Comparison of surface energy, density of states near the Fermi level, mean nearest-neighbour distance and work function across films that contain molybdenum

Below are the surface energy, density of states near the Fermi level, mean nearest-neighbour distance and work function of 14 films that contain molybdenum. Every value was computed with r2SCAN using the unnamed plane-wave code.

| crystal | crystal structure | film | surface energy (J/m²) | DOS within 0.2 eV of the Fermi level (states/eV per atom) | mean nearest-neighbour distance (Å) | work function (eV) |
|---|---|---|---|---|---|---|
| NaMoO2(11-20) | R-3m | 8.5 Å | 1.207 | 0.348 | 2.0977 | 2.3 |
| WMoSi3Ge(010) | Amm2 | 9.1 Å | 2.199 | 0.413 | 2.5306 | 4.3 |
| VMoN2(10-10) | P-3m1 | 4.8 Å | 2.216 | 0.497 | 2.0173 | 4.5 |
| Ti2MoSi6(001) | C222 | 12.9 Å | 2.068 | 0.577 | 2.5434 | 3.7 |
| Ag2Mo3(100) | C2/m | 20.4 Å | 2.647 | 0.647 | 2.5577 | 4.0 |
| MoAs2(010) | C2/m | 6.6 Å | 1.485 | 0.647 | 2.5457 | 4.6 |
| MoP(11-20) | WC type | 11.2 Å | 2.580 | 0.655 | 2.4188 | 4.6 |
| Al3Ru4Mo(100) | I4/mmm | 8.5 Å | 2.629 | 0.660 | 2.5377 | 4.9 |
| VMoC(100) | I-4m2 | 4.2 Å | 2.135 | 0.666 | 2.0641 | 4.1 |
| Mo2C(10-10) | P-31m | 18.0 Å | 3.163 | 0.699 | 2.0837 | 4.4 |
| W5Mo2(100) | Fmmm | 7.9 Å | 4.051 | 0.801 | 2.5643 | 4.3 |
| Ta3WMo2(101) | P4/mmm | 12.1 Å | 3.388 | 0.854 | 2.7116 | 3.8 |
| Ni4Mo(100) | I4/m | 11.3 Å | 3.039 | 0.896 | 2.4456 | 4.8 |
| TiNb2Mo3(101) | P4/mmm | 12.0 Å | 2.847 | 1.037 | 2.6671 | 3.6 |

The density of states near the Fermi level and the surface energy go roughly together in this table, in that a higher density of states near the Fermi level usually comes with a higher surface energy. Comparing VMoC(100) and Ag2Mo3(100) shows an exception. The density of states near the Fermi level is higher for VMoC(100) (0.666 states/eV per atom) than for Ag2Mo3(100) (0.647 states/eV per atom). The surface energy, however, is lower for VMoC(100) (2.135 J/m²) than for Ag2Mo3(100) (2.647 J/m²). Of all the entries, TiNb2Mo3(101) comes out with the highest density of states near the Fermi level (1.037 states/eV per atom) and NaMoO2(11-20) with the lowest density of states near the Fermi level (0.348 states/eV per atom).